Results for crystals that contain potassium: longitudinal speed of sound, Young's modulus and formation energy

Listed below are 12 crystals that contain potassium together with their longitudinal speed of sound, Young's modulus and formation energy. These quantities were computed with AM05, and the calculations were run in SIESTA.

```
crystal           longitudinal speed of sound (km/s)  Young's modulus (GPa)  formation energy (eV/atom)
CsK3Au4 (Im-3m)                                  2.0                   22.0                     -0.1222
Cs3KAu4 (Im-3m)                                  1.8                   20.2                     -0.1854
CsK2P (Heusler)                                  3.1                   22.7                     -0.2666
K4HgAsP (R3m)                                    3.1                   23.3                     -0.4585
K4H3I (Pm-3m)                                    3.5                   18.4                     -0.5088
KGeI2Br (P4/mmm)                                 3.1                   29.9                     -1.0470
K4HI3 (Pm-3m)                                    2.7                   15.2                     -1.2899
KLaBrN (R3m)                                     4.0                   55.2                     -1.4650
K4I3Cl (Pm-3m)                                   2.6                   15.8                     -1.7553
K4ICl3 (Pm-3m)                                   3.3                   19.7                     -1.9347
K2TaSbO6 (Fm-3m)                                 7.3                  295.0                     -2.0772
RbKCd2F6 (Fm-3m)                                 4.4                   61.3                     -2.4626
```

The formation energy ranges from -2.4626 eV/atom for RbKCd2F6 to -0.1222 eV/atom for CsK3Au4. As a rule, though with some deviations, the crystals whose longitudinal speed of sound is higher are those whose formation energy is lower. One deviation concerns K4H3I and K4I3Cl. The longitudinal speed of sound is higher for K4H3I, at 3.5 km/s against 2.6 km/s, but the formation energy of K4H3I, -0.5088 eV/atom, is higher than that of K4I3Cl, -1.7553 eV/atom. In the comparison of CsK2P with K4HI3, the expected relation is again not observed: CsK2P shows the higher longitudinal speed of sound (3.1 km/s versus 2.7 km/s), and yet its formation energy of -0.2666 eV/atom is higher than the value of -1.2899 eV/atom for K4HI3. On average, the formation energy is -0.1914 eV/atom for the 3 crystals that contain caesium and -1.4443 eV/atom for the others.